### Calculated minimum direct gap and effective electron mass for crystals of space group P6_3 that contain oxygen

This page collects calculated minimum direct gap and effective electron mass for 6 crystals of space group P6_3 that contain oxygen. The calculations used PBE in VASP.

| crystal | minimum direct gap (eV) | electron mass (mₑ) |
|---|---|---|
| RbLiSO4 | 5.4 | 0.566 |
| CsAlSiO4 | 4.7 | 0.429 |
| RbGaSiO4 | 4.0 | 0.452 |
| SnSiO4 | 3.0 | 0.579 |
| RbInSiO4 | 2.9 | 0.474 |
| SiSbAsO7 | 2.1 | 0.495 |

The minimum direct gap does not follow the effective electron mass in any obvious way. RbLiSO4 has the largest minimum direct gap here (5.4 eV). SiSbAsO7 has the smallest (2.1 eV).